**Computed values of formation energy, density and volume per atom for crystals that contain oxygen**

For 15 crystals that contain oxygen, the formation energy, density and volume per atom were calculated with SevenNet-0, using SevenNet 0.13.0, and the results are collected in the following table.

```
crystal	structure	formation energy (eV/atom)	density (g/cm³)	volume per atom (Å³)
LaScAl2O6	I-42m	-3.2302	5.3	10.4
Zr3TiO8	R-3m	-3.1871	5.7	10.9
ZrTi2O6	C2	-3.0610	2.5	20.8
Ba2ZrSnO6	Fm-3m	-2.7787	6.4	15.0
LiTaO3	C2/m	-2.6896	6.3	12.3
LaTiAlGeO6	F-43m	-2.6785	5.6	11.3
BaGeO3	P2_12_12_1	-2.3412	4.8	17.8
Mg5Zn2O7	C2/m	-2.3393	4.4	9.8
Sc2AlGa3In2O12	R3	-2.3269	5.6	11.0
Ti2GeSnO8	P3	-2.2786	2.4	23.8
Sc2TiPbO6	P4/mmm	-2.1807	5.7	12.8
TiSiN2O	Cc	-1.7666	2.7	14.5
Sn3PbO8	Cmmm	-1.4615	7.3	13.1
InCuO2	R-3m	-1.1773	6.1	14.2
Zn6SeSO4	P-3m1	-0.9366	6.4	12.3
```

Of the crystals listed, Sn3PbO8 has the highest density (7.3 g/cm³), while Ti2GeSnO8 has the lowest density (2.4 g/cm³). If the crystals are sorted by density, the values of formation energy show no recognisable trend.